Here are calculated values for 12 films that contain titanium, covering mean nearest-neighbour distance and density of states near the Fermi level, obtained with PBEsol using GPAW.

```
crystal        crystal structure                     film  mean nearest-neighbour distance (Å)  DOS within 0.2 eV of the Fermi level (states/eV per atom)
TiTa(0001)                     –   9 Å, Ta at the surface                                 2.86                                                        1.8
MgTi(110)              CsCl type                   14.1 Å                                 2.77                                                        1.4
TiAl3(100)                I4/mmm                    7.6 Å                                 2.70                                                        0.7
Ti2W3(100)                  C2/m                   12.9 Å                                 2.62                                                        1.2
Ti2Ga(10-10)            P6_3/mmc                    3.9 Å                                 2.59                                                        2.1
ZrTiSiGe(100)             P2_1/m                    9.7 Å                                 2.56                                                        0.9
TiNbCu4(110)                Amm2                    5.7 Å                                 2.50                                                        0.8
TiCuRu(001)                    –   9 Å, Ru at the surface                                 2.49                                                        0.8
ZrTiSi2(100)                   –   7 Å, Ti at the surface                                 2.49                                                        0.6
TiSi(100)                   Pnma                   16.1 Å                                 2.46                                                        0.5
Hf3Ti2C5(001)                  –  12 Å, Ti at the surface                                 2.19                                                        0.2
TiIrO4(010)                 Cmmm                    6.5 Å                                 1.90                                                        0.6
```

There is a general tendency for the density of states near the Fermi level to be higher where the mean nearest-neighbour distance is larger, with some exceptions. This does not hold for TiAl3(100) and ZrTiSiGe(100): the mean nearest-neighbour distance of TiAl3(100) is larger (2.70 Å compared with 2.56 Å), but its density of states near the Fermi level is lower, 0.7 states/eV per atom against 0.9 states/eV per atom. Ti2Ga(10-10) and ZrTiSiGe(100) have nearly the same mean nearest-neighbour distance (2.59 Å and 2.56 Å), yet their density of states near the Fermi level differs clearly, at 2.1 states/eV per atom and 0.9 states/eV per atom. Looking at the mean nearest-neighbour distance, the extremes are TiTa(0001) at 2.86 Å and TiIrO4(010) at 1.90 Å.